# Table of effective electron mass, mean nearest-neighbour distance and effective hole mass for crystals that contain gallium

The table lists effective electron mass, mean nearest-neighbour distance and effective hole mass for 13 crystals that contain gallium, calculated with PBEsol+D3(BJ) in GPAW 26.7.0. The mean atomic mass requires no calculation, only the formula.

```
crystal               mean atomic mass (u)  electron mass (mₑ)  mean nearest-neighbour distance (Å)  hole mass (mₑ)
LiGaC (half-Heusler)                 29.56               0.288                                2.138           0.275
AlGa2N3 (Cmc2_1)                     34.74               0.227                                1.908           0.538
GaAlP2 (P3m1)                        39.66               0.351                                2.352           0.302
GaN (wurtzite)                       41.87               0.160                                1.962           0.383
GaP (zinc blende)                    50.35               0.313                                2.356           0.209
Ga2SeS (P6_3mc)                      62.62               0.435                                2.393           0.275
Li2Ga2TeSe3 (C2)                     64.73               0.232                                2.449           0.392
AlGa2As3 (Imm2)                      65.20               0.065                                2.438           0.144
Al2GaIn3As3P3 (Cm)                   65.49               0.085                                2.448           0.148
Ga3SbAsP (Pmm2)                      72.80               0.044                                2.444           0.088
GaAlSb2 (P3m1)                       85.06               0.079                                2.624           0.117
AlGa2Sb3 (P3m1)                      88.62               0.036                                2.622           0.083
Ga2Au2TeS3 (C2)                      94.65               0.205                                2.359           0.460
```

- Where the mean atomic mass is higher, the effective electron mass is mostly smaller.
- Ga2SeS is an exception: its mean atomic mass is higher than that of AlGa2N3 (62.62 u against 34.74 u), yet its effective electron mass is larger (0.435 mₑ against 0.227 mₑ).
- For Li2Ga2TeSe3 the mean atomic mass is 64.73 u and the effective electron mass 0.232 mₑ, for AlGa2As3 they are 65.20 u and 0.065 mₑ. Similar mean atomic mass, clearly different effective electron mass.